In a series of UPET calculations with PET-OMat-S, the density and lattice parameter a were determined for 10 crystals of space group Pmn2_1 that contain carbon, and the table summarizes the outcome. The mean atomic mass is included for comparison. It follows from the formula and is not an outcome of the calculations.

```
crystal  density (g/cm³)  mean atomic mass (u)  a (Å)
SiCN2              3.090                  17.0   2.64
Si2SnC             4.281                  46.7   3.72
ZnGeB2C            4.507                  34.3   2.80
CdGeB2C            5.120                  43.7   2.85
GeSn2C             6.003                  80.5   3.92
HgGeB2C            6.827                  61.4   2.87
Co2SeC             7.171                  52.2   2.81
Hf2SiC            10.182                  99.3   3.20
TaVCN             10.569                  64.5   2.90
VWC               11.601                  82.3   2.96
```

The lattice parameter a of GeSn2C, 3.92 Å, is the largest in the set, whereas that of SiCN2, 2.64 Å, is the smallest. The lattice parameter a and the mean atomic mass broadly rise together: crystals whose lattice parameter a is larger usually also have a higher mean atomic mass. Not all crystals follow the trend, as Si2SnC and TaVCN show. The lattice parameter a is larger for Si2SnC (3.72 Å versus 2.90 Å), but the mean atomic mass of Si2SnC, 46.7 u, is lower than that of TaVCN, 64.5 u. In the results for GeSn2C and Hf2SiC, the expected ordering is broken once more, as the mean atomic mass of GeSn2C, 80.5 u, is lower than the 99.3 u of Hf2SiC, even though GeSn2C has the larger lattice parameter a, with 3.92 Å compared with 3.20 Å. Along the series ZnGeB2C 2.80 Å, CdGeB2C 2.85 Å, HgGeB2C 2.87 Å, in which a single element is replaced by the next heavier member of its group, the lattice parameter a rises at every step.